The following entries cover 14 crystals that contain manganese. Their band gap and maximum atomic spin moment are calculated values, obtained with HSE06 in VASP 6.6.1. All structures used here had first been relaxed with rev-vdW-DF2. The column of mean atomic mass is fixed by the formula of each crystal and is not a computed result.

\begin{tabular}{lrrrr}
\hline
crystal & structure & mean atomic mass (u) & band gap (eV) & max. spin moment of an atom (μB) \\
\hline
MnBiSe3 & C2/m & 100 & 0.000 & 3.70 \\
MnSbSe3 & C2/m & 83 & 0.000 & 3.69 \\
MnTe2 & P6\_3/mmc & 103 & 0.000 & 3.84 \\
Mn2As3P2BrCl2 & Cm & 55 & 0.000 & 4.35 \\
MnTeS & P2/m & 72 & 0.000 & 3.69 \\
MnIrBr6 & C2/c & 91 & 0.372 & 4.12 \\
TiMnIr2Br12 & C2 & 90 & 1.705 & 4.52 \\
MnPSe3 & C2/m & 65 & 2.054 & 4.44 \\
MnH2O2 & P-3m1 & 18 & 2.805 & 4.60 \\
MnI2 & CdI2 type & 103 & 3.129 & 4.52 \\
MnSnCl6 & R3 & 48 & 3.176 & 4.54 \\
MnBr2 & C2/m & 72 & 4.355 & 4.54 \\
MnPO3 & C2/m & 27 & 4.506 & 4.56 \\
MnCl2 & R-3m & 42 & 4.894 & 4.55 \\
\hline
\end{tabular}

A mean maximum atomic spin moment of 3.94 μB is found for the 3 crystals that contain selenium, and one of 4.35 μB for the remainder. There is a general tendency for the maximum atomic spin moment to be larger in crystals with a larger band gap. One exception is MnBr2: its band gap of 4.355 eV is larger than the 2.805 eV of MnH2O2, but its maximum atomic spin moment, 4.54 μB, is smaller than that of MnH2O2, 4.60 μB.